### Overview of the calculated density of states near the Fermi level and work function of films with (11-20) faces

The density of states near the Fermi level and work function reported here for 9 films with (11-20) faces are calculated values. They were obtained with the unnamed plane-wave code, using HSE06. The geometries were not relaxed in these calculations but had been optimized earlier with r2SCAN.

```
crystal            crystal structure    film  DOS within 0.2 eV of the Fermi level (states/eV per atom)  work function (eV)
PdTe(11-20)                NiAs type  10.4 Å                                                      0.415                4.75
TaGe2(11-20)                  P6_222   6.6 Å                                                      0.367                4.17
HfTiNbN3(11-20)                 P3m1   9.3 Å                                                      0.314                2.87
VMoN2(11-20)                   P-6m2   7.0 Å                                                      0.294                4.66
ZnBe6Ni(11-20)                  R-3m   5.5 Å                                                      0.287                5.04
Al6NiCuPt2(11-20)               P3m1   8.3 Å                                                      0.287                4.84
ZrTiC2(11-20)                   R-3m   8.0 Å                                                      0.252                3.75
Hf2Ti2C3N(11-20)                R-3m   7.9 Å                                                      0.211                3.63
HfCu2P2(11-20)                 P-3m1   9.4 Å                                                      0.097                4.32
```

For the crystals in the table, the density of states near the Fermi level gives no clear indication of the work function. Of the crystals listed, PdTe(11-20) has the highest density of states near the Fermi level (0.415 states/eV per atom) and HfCu2P2(11-20) the lowest density of states near the Fermi level (0.097 states/eV per atom).